# Table of effective hole mass, mean nearest-neighbour distance, density and minimum direct gap for crystals that contain iodine

Calculations with PBE+D3(BJ) in VASP provided the effective hole mass, mean nearest-neighbour distance, density and minimum direct gap of the 6 crystals that contain iodine listed here.

```
crystal   structure  hole mass (mₑ)  mean nearest-neighbour distance (Å)  density (g/cm³)  minimum direct gap (eV)
CsI       rock salt           1.213                                3.854            3.768                    3.978
ScSbI6           R3           0.964                                2.901            4.961                    2.143
Mg4AsI5      I4/mmm           0.583                                2.763            4.101                    1.333
HfTiI8           C2           0.612                                2.708            5.490                    1.038
ScNbP2I2         Pm           0.541                                2.583            4.689                    0.767
ZnB2I8        P-3m1           1.206                                2.304            4.351                    0.456
```

Every crystal holds the same rank in mean nearest-neighbour distance as in minimum direct gap. The mean nearest-neighbour distance ranges from 2.304 Å for ZnB2I8 to 3.854 Å for CsI.